### On the band gap, effective electron mass and mean nearest-neighbour distance of crystals that contain potassium

Calculations with PBEsol in GPAW 26.7.0 provide the band gap, effective electron mass and mean nearest-neighbour distance of the 13 crystals that contain potassium gathered in the table below. The mean atomic mass is listed alongside the calculated values, although it follows simply from the composition given by the formula.

| crystal | structure | band gap (eV) | electron mass (mₑ) | mean atomic mass (u) | mean nearest-neighbour distance (Å) |
|---|---|---|---|---|---|
| KNaTaNbO6 | Pmmm | 1.825 | 0.389 | 43.19 | 2.1433 |
| KSnF3 | cubic perovskite | 1.433 | 0.378 | 42.96 | 2.5124 |
| K3IO | Pm-3m | 1.120 | 0.313 | 52.04 | 2.8471 |
| KLiHgTe2 | I-4m2 | 0.585 | 0.093 | 100.37 | 3.0300 |
| K4AgAuP2 | Cm | 0.972 | 0.289 | 65.40 | 2.8547 |
| K2MgC2O6 | R-3m | 4.066 | 1.087 | 20.23 | 1.6259 |
| CsKAl2F8 | P-4m2 | 6.518 | 0.564 | 31.50 | 1.8973 |
| K2SeOF4 | Cmcm | 5.076 | 2.346 | 31.14 | 2.0779 |
| K2HgCl2F2 | I4/mmm | 1.833 | 0.654 | 55.38 | 2.3952 |
| K4MgAsP | R3m | 0.479 | 0.200 | 40.94 | 2.9239 |
| KCuTe | P4/nmm | 0.707 | 0.317 | 76.75 | 2.9143 |
| KZnP | P-6m2 | 0.839 | 0.139 | 45.15 | 2.6996 |
| CsKGe2Br6 | Pm | 2.874 | 0.534 | 79.67 | 2.6972 |

Among these crystals the band gap is largest for CsKAl2F8, at 6.518 eV, and smallest for K4MgAsP, at 0.479 eV. A tendency can be seen between the two properties, in that a larger mean nearest-neighbour distance usually comes with a smaller band gap.

A departure from this tendency is seen for CsKGe2Br6 and KNaTaNbO6. Of the two, CsKGe2Br6 has the larger mean nearest-neighbour distance, 2.6972 Å compared with 2.1433 Å, whereas its band gap, 2.874 eV, is larger than the 1.825 eV of KNaTaNbO6. Averaged over the 4 crystals that contain fluorine, the band gap comes to 3.715 eV, compared with 1.496 eV for the remainder.